Calculated density, density of states near the Fermi level and volume per atom for crystals of space group Pmm2 that contain silicon

The table below lists density, density of states near the Fermi level and volume per atom for 8 crystals of space group Pmm2 that contain silicon, calculated with PBEsol in GPAW 26.7.0.

```
crystal,density (g/cm³),DOS within 0.2 eV of the Fermi level (states/eV per atom),volume per atom (Å³)
GeSiC2,4.45,0.261,11.624
CoNiSi2,6.46,0.394,11.165
Ti2W2Si3Ge,8.80,0.407,14.638
TaVSiGe,9.26,0.497,14.915
Sr2Au2SiGe,7.64,0.523,24.277
Ta2W2Si3Ge,12.04,0.530,15.284
Sr2Cu2SiGe,4.96,0.584,22.470
Zr2NbVSi4,5.72,0.642,15.915
```

The highest density in the table is that of Ta2W2Si3Ge, at 12.04 g/cm³, and the lowest is that of GeSiC2, at 4.45 g/cm³. The density of states near the Fermi level does not follow the density in any evident way here.